Below are 13 crystals that contain iridium with their minimum optical phonon frequency and shear modulus. The values come from PET-OMat-S calculations run in UPET 0.3.1. The mean atomic mass comes from the formula alone, not from the calculations.

| crystal | min. optical phonon at Γ (cm⁻¹) | mean atomic mass (u) | shear modulus (GPa) |
|---|---|---|---|
| Mn2PtIr (C2/m) | 67 | 124.29 | 164 |
| Al6CuPt3Ir2 (Cmmm) | 62 | 99.59 | 60 |
| MnFeNi5Ir (Pmm2) | 124 | 74.56 | 95 |
| NbAl2Ir (I-4m2) | 125 | 84.77 | 53 |
| Pt5IrSi5Ge (Pm) | 55 | 115.06 | 60 |
| TlIr2Pb2 (P-3m1) | 47 | 200.64 | 20 |
| LaGa5Ir (P4/mmm) | 70 | 97.11 | 52 |
| Co10NiIr (P3m1) | 36 | 70.02 | 99 |
| Co6NiIr (P-6m2) | 107 | 75.56 | 96 |
| Ni3IrRu4 (Fmm2) | 103 | 96.57 | 112 |
| Ir3RuSi8 (C2/m) | 71 | 75.20 | 46 |
| Al2PtIr (P4/mmm) | 59 | 110.32 | 75 |
| PtIrSi2 (Pm) | 55 | 110.87 | 88 |

Knowing the shear modulus of a crystal here says little about its mean atomic mass.